For 10 point defects in crystals that contain lithium, the table gives change in volume per atom and distance to the site's neighbours as calculated with PET-OMat-S in UPET.

| crystal | crystal structure | defect | change in volume (%) | mean distance to neighbours (Å) |
|---|---|---|---|---|
| Li2NbBiO6 | R-3 | 8.33% P | 19.5 | 1.9900 |
| LiAu3 | Cu3Au type | 25% Pd | 0.9 | 2.8943 |
| LiPd3 | Cu3Au type | Pb-doped, cell of 32 atoms | 3.1 | 2.8382 |
| LiInTe2 | I-42d | Ni-doped, cell of 32 atoms | -1.8 | 2.5621 |
| LiC | Immm | B-doped, cell of 32 atoms | 0.9 | 1.3748 |
| LiYSe2 | R-3m | 25% Zr | -3.6 | 2.7671 |
| Li4SeS | R-3m | N-doped, cell of 24 atoms | -4.6 | 2.2471 |
| BaLiBi | P-62m | 16.7% Cd | 0.4 | 3.6389 |
| Li4PbSe2I2 | P4/mmm | 12.5% S | -3.9 | 2.5922 |
| LiMgP | half-Heusler | Se-doped, cell of 48 atoms | 1.1 | 2.7260 |

The change in volume per atom is largest for Li2NbBiO6 with 8.33% P and smallest for N-doped Li4SeS, at 19.5 % and -4.6 %. Across this table, change in volume per atom and distance to the site's neighbours are not clearly related. For the 3 crystals that contain selenium, the mean change in volume per atom is -4.0 %. For the rest it is 3.4 %.